### Calculated maximum shift of a host atom, outward shift of the neighbours and defect formation energy of point defects in crystals that contain aluminium

The values in this table are calculated maximum shift of a host atom, outward shift of the neighbours and defect formation energy for 12 point defects in crystals that contain aluminium, obtained with SevenNet-l3i5 as implemented in SevenNet 0.13.0.

| crystal | crystal structure | defect | max. shift of a host atom (Å) | mean outward shift of neighbours (Å) | defect formation energy (eV) |
|---|---|---|---|---|---|
| AlGa2As3 | I-4m2 | Ga vacancy, cell of 53 atoms | 0.256 | -0.24 | 2.035 |
| AlGa2P3 | P3m1 | P vacancy (next to 3 Al and 1 Ga), cell of 23 atoms | 0.374 | -0.12 | 3.741 |
| AlGa4As5 | Cm | As vacancy (site 1 of 5), cell of 29 atoms | 0.112 | -0.07 | 2.907 |
| AlGa2N3 | P6_3mc | N vacancy (next to 3 Al and 1 Ga), cell of 35 atoms | 0.288 | -0.05 | 5.772 |
| Al2GaSbAs2 | P3m1 | Al-on-Sb antisite, cell of 24 atoms | 0.070 | -0.05 | 1.644 |
| AlGa4InN6 | P3m1 | N vacancy (site 5 of 6), cell of 35 atoms | 0.357 | -0.03 | 5.575 |
| Ti4Al2WC3 | R3m | W-on-Ti antisite (site 3 of 4), cell of 40 atoms | 0.043 | -0.01 | 0.661 |
| TiV3Al2C2 | P3m1 | Al-on-V antisite (site 1 of 3), cell of 32 atoms | 0.049 | 0.04 | 1.323 |
| Al3Ga5As8 | P3m1 | As-on-Ga antisite (site 2 of 5), cell of 48 atoms | 0.057 | 0.05 | 1.090 |
| Al2CoRu | P4/mmm | Al-on-Co antisite, cell of 32 atoms | 0.100 | 0.10 | 0.940 |
| MgAlInO4 | Imma | Mg vacancy, cell of 27 atoms | 0.224 | 0.15 | 7.972 |
| GaAlN2 | P3m1 | Al vacancy (site 2 of 2), cell of 31 atoms | 0.277 | 0.24 | 9.042 |

The maximum shift of a host atom and the defect formation energy tend to rise together: a larger maximum shift of a host atom usually goes with a higher defect formation energy. The tendency does not hold for the P vacancy in AlGa2P3 and the Mg vacancy in MgAlInO4. Although the maximum shift of a host atom of the P vacancy in AlGa2P3, 0.374 Å, is larger than that of the Mg vacancy in MgAlInO4, 0.224 Å, its defect formation energy of 3.741 eV is lower than the 7.972 eV of the Mg vacancy in MgAlInO4. The 3 crystals that contain nitrogen have a mean maximum shift of a host atom of 0.307 Å, the others one of 0.143 Å. At 0.374 Å, the maximum shift of a host atom of the P vacancy in AlGa2P3 is the largest in the table. The smallest is that of the W-on-Ti antisite in Ti4Al2WC3, at 0.043 Å.

Defect energies are for neutral defects, with atoms exchanged with the pure elements.